Crystals of space group C2/m and their mean nearest-neighbour distance and density

The table that follows gathers 10 crystals of space group C2/m together with their mean nearest-neighbour distance and density. The values are not measured but calculated, with PET-OMAD-S as implemented in UPET.

| crystal | mean nearest-neighbour distance (Å) | density (g/cm³) |
|---|---|---|
| TaMo7 | 2.71 | 11.36 |
| Ni2Cu3 | 2.47 | 9.42 |
| Sc2InN3 | 2.22 | 5.89 |
| Ge4C | 2.10 | 5.63 |
| Ti2SiGe | 2.60 | 5.49 |
| Sc3Ga2N5 | 2.15 | 5.44 |
| Ga2PN | 1.90 | 4.94 |
| KCu3S2 | 2.40 | 4.73 |
| Sc3Al2N5 | 2.10 | 4.27 |
| Sc3B2N5 | 1.85 | 3.81 |

- A higher density goes, in most cases, with a larger mean nearest-neighbour distance.
- A counterexample: Ge4C (density 5.63 g/cm³, mean nearest-neighbour distance 2.10 Å) and KCu3S2 (density 4.73 g/cm³, mean nearest-neighbour distance 2.40 Å). The density of Ge4C is higher, yet its mean nearest-neighbour distance is smaller.
- Sc2InN3 and Ti2SiGe also run against the tendency: the density is 5.89 g/cm³ for Sc2InN3 and 5.49 g/cm³ for Ti2SiGe, yet the mean nearest-neighbour distance is 2.22 Å for Sc2InN3 and 2.60 Å for Ti2SiGe, so the mean nearest-neighbour distance of Sc2InN3 is smaller.